The calculations used rSCAN as implemented in VASP. They were carried out for 18 crystals of the CsCl type. The table gives the resulting lattice parameter a, Fermi velocity and density.

| crystal | a (Å) | mean Fermi velocity (×10⁵ m/s) | density (g/cm³) |
|---|---|---|---|
| AlRu | 2.9808 | 5.86 | 8.0 |
| VRu | 2.9869 | 3.14 | 9.5 |
| AlIr | 2.9936 | 5.03 | 13.6 |
| ZnRe | 3.0173 | 5.82 | 15.2 |
| VRh | 3.0319 | 3.23 | 9.2 |
| TiRu | 3.0662 | 6.96 | 8.6 |
| IrMo | 3.1288 | 4.22 | 15.6 |
| NbW | 3.2287 | 8.16 | 13.7 |
| ZrRu | 3.2581 | 6.67 | 9.2 |
| TiNb | 3.2614 | 3.92 | 6.7 |
| InPd | 3.2715 | 11.35 | 10.5 |
| LiPb | 3.5484 | 14.59 | 8.0 |
| SnSe | 3.6594 | 6.67 | 6.7 |
| YCd | 3.7345 | 4.14 | 6.4 |
| LaZn | 3.7482 | 4.06 | 6.4 |
| PbSe | 3.7525 | 4.40 | 9.0 |
| YMg | 3.8079 | 3.42 | 3.4 |
| LaAg | 3.8136 | 5.22 | 7.4 |

Sorted by Fermi velocity, the table starts with VRu at 3.14 ×10⁵ m/s. It ends with LiPb at 14.59 ×10⁵ m/s. Sorting the crystals by Fermi velocity does not put them in any clear order of density.